Listed below are 12 point defects in crystals that contain gold together with their change in volume per atom and distance to the site's neighbours. These quantities were computed at the PET-OMat-S level, and UPET was used for all calculations.

\begin{tabular}{lrrrr}
\hline
crystal & crystal structure & defect & change in volume (\%) & mean distance to neighbours (Å) \\
\hline
LiAuO & I4/mmm & 12.5\% Pb & 8.10 & 2.5660 \\
Be5Au & F-43m & 5\% Si & 3.99 & 2.2257 \\
YAuSn & P6\_3mc & 25\% Cd & 1.46 & 3.0078 \\
InCu4Au3Sn4 & P4mm & Cd-doped, cell of 24 atoms & 1.11 & 2.9265 \\
NbAu2 & P6/mmm & Hf-doped, cell of 27 atoms & 0.71 & 3.0203 \\
Ti3Au & Pm-3n & Cd-doped, cell of 64 atoms & 0.43 & 2.8997 \\
In3Au4Sn & Pmm2 & 25\% Ag & 0.26 & 2.9753 \\
AlAuO2 & P6\_3/mmc & Si-doped, cell of 32 atoms & -0.13 & 1.8435 \\
Al2Au & antifluorite & Pd-doped, cell of 24 atoms & -0.45 & 2.5644 \\
SrAuAs & Cmcm & Si-doped, +3\% biaxial strain in the (10-10) plane, cell of 24 atoms & -0.51 & 2.4634 \\
AuPd & R-3m & 25\% Pt, +1\% biaxial strain in the (0001) plane & -1.18 & 2.8408 \\
ScAuSi & P-6m2 & 12.5\% Ti & -1.34 & 3.0532 \\
\hline
\end{tabular}

For the crystals in the table, the distance to the site's neighbours gives no clear indication of the change in volume per atom.